I calculated the distance to the site's neighbours, substitution energy and change in volume per atom of 8 scandium-doped crystals with PET-OMAD-S, using UPET 0.3.1, and the values are collected in the table below.

<table>
<tr><th>crystal</th><th>crystal structure</th><th>defect</th><th>mean distance to neighbours (Å)</th><th>substitution energy (eV)</th><th>change in volume (%)</th></tr>
<tr><td>CaIn2</td><td>P6_3/mmc</td><td>Sc-doped, cell of 36 atoms</td><td>3.42</td><td>0.6</td><td>-1.3</td></tr>
<tr><td>Ta3WMo3</td><td>R3m</td><td>Sc-doped, −2.25% biaxial strain in the (0001) plane, cell of 28 atoms</td><td>2.94</td><td>0.7</td><td>0.2</td></tr>
<tr><td>CaZrPt6</td><td>P4/mmm</td><td>Sc-doped, cell of 32 atoms</td><td>2.80</td><td>0.3</td><td>-0.4</td></tr>
<tr><td>YB4</td><td>P4/mbm</td><td>Sc-doped, cell of 40 atoms</td><td>2.78</td><td>0.8</td><td>-0.8</td></tr>
<tr><td>HfTi3Si4</td><td>Pm</td><td>Sc-doped, cell of 32 atoms</td><td>2.68</td><td>0.1</td><td>0.2</td></tr>
<tr><td>TaCo3</td><td>Cu3Au type</td><td>Sc-doped, cell of 32 atoms</td><td>2.56</td><td>0.7</td><td>0.3</td></tr>
<tr><td>MoN</td><td>P6_3mc</td><td>Sc-doped, cell of 32 atoms</td><td>2.19</td><td>-2.3</td><td>0.7</td></tr>
<tr><td>NbSF2</td><td>P4/mmm</td><td>Sc-doped, cell of 32 atoms</td><td>2.05</td><td>-3.5</td><td>0.4</td></tr>
</table>

The spread in change in volume per atom is set by Sc-doped MoN, at 0.7 %, and Sc-doped CaIn2, at -1.3 %. Where the change in volume per atom is larger, the distance to the site's neighbours is mostly smaller. One case that goes against this is Sc-doped Ta3WMo3 and Sc-doped YB4: Sc-doped Ta3WMo3 has the larger change in volume per atom of the two (0.2 % against -0.8 %), yet its distance to the site's neighbours of 2.94 Å is larger than the 2.78 Å of Sc-doped YB4.

For the defect energies, atoms are exchanged with the pure elements, and the defects carry no charge.